**Calculated density of states near the Fermi level and Fermi velocity of crystals that contain molybdenum**

For 8 crystals that contain molybdenum, the density of states near the Fermi level and Fermi velocity are given in the following table. The values were obtained from calculations with PW91 in GPAW. The crystal structures used here had been relaxed beforehand with a different method, PBEsol. No calculation is needed for the mean atomic mass, since it follows from the formula of each crystal.

<table>
<tr><th>crystal</th><th>structure</th><th>mean atomic mass (u)</th><th>DOS within 0.2 eV of the Fermi level (states/eV per atom)</th><th>mean Fermi velocity (×10⁵ m/s)</th></tr>
<tr><td>WMo</td><td>Cmme</td><td>140</td><td>0.6</td><td>7.340</td></tr>
<tr><td>NbMo</td><td>Cmmm</td><td>94</td><td>0.6</td><td>7.888</td></tr>
<tr><td>MoAs</td><td>I4_1md</td><td>85</td><td>0.7</td><td>3.415</td></tr>
<tr><td>TiMo3</td><td>R-3m</td><td>84</td><td>0.8</td><td>5.384</td></tr>
<tr><td>GaMoAs</td><td>I4mm</td><td>80</td><td>0.2</td><td>3.576</td></tr>
<tr><td>WMoN2</td><td>P-3m1</td><td>77</td><td>0.4</td><td>7.361</td></tr>
<tr><td>HfMoCN</td><td>P3m1</td><td>75</td><td>0.4</td><td>3.541</td></tr>
<tr><td>CrMoN2</td><td>P-3m1</td><td>44</td><td>0.7</td><td>4.487</td></tr>
</table>

The density of states near the Fermi level ranges from 0.2 states/eV per atom for GaMoAs to 0.8 states/eV per atom for TiMo3. In this table, density of states near the Fermi level and mean atomic mass are not related in any clear way.